This table gathers calculated values of density and volume per atom for 16 crystals of two elements. The calculations used CHGNet 0.3.0 and were run in the chgnet package. Unlike the other columns, the mean atomic mass follows from the composition.

\begin{tabular}{lrrrr}
\hline
crystal & structure & density (g/cm³) & volume per atom (Å³) & mean atomic mass (u) \\
\hline
InHg & WC type & 9.56 & 27.4 & 157.7 \\
La3Tl & Cu3Au type & 7.84 & 32.9 & 155.3 \\
IrRu & CsCl type & 16.63 & 14.6 & 146.6 \\
LaPd3 & Cu3Au type & 10.04 & 18.9 & 114.5 \\
MgAu & CsCl type & 10.13 & 18.1 & 110.6 \\
PbF2 & Pnma & 8.03 & 16.9 & 81.7 \\
Sr3Ca & Cu3Au type & 2.44 & 51.6 & 75.7 \\
FeCo3 & Cu3Au type & 8.78 & 11.0 & 58.2 \\
RuO2 & rutile & 6.85 & 10.8 & 44.4 \\
NiSi & P4/mmm & 6.47 & 11.1 & 43.4 \\
Al2Co & CdI2 type & 4.60 & 13.6 & 37.6 \\
Sc2O3 & Ia-3 & 3.76 & 12.2 & 27.6 \\
TiO2 & P4\_2/nmc & 4.27 & 10.4 & 26.6 \\
MgAl & Pmma & 2.20 & 19.4 & 25.6 \\
CrB2 & P6/mmm & 5.46 & 7.5 & 24.5 \\
Al2O3 & Pna2\_1 & 3.65 & 9.3 & 20.4 \\
\hline
\end{tabular}

- The density is highest for IrRu (16.63 g/cm³) and lowest for MgAl (2.20 g/cm³).
- As a general tendency, the density is higher in crystals whose mean atomic mass is higher.
- The trend does not hold for Sr3Ca and CrB2. Although Sr3Ca has the higher mean atomic mass (75.7 u versus 24.5 u), its density of 2.44 g/cm³ is lower than the 5.46 g/cm³ of CrB2.
- Comparing Sr3Ca and CrB2, the heavier atoms of Sr3Ca are more than offset by the room they occupy: the volume per atom is 51.6 Å³ against 7.5 Å³. This is why Sr3Ca is less dense.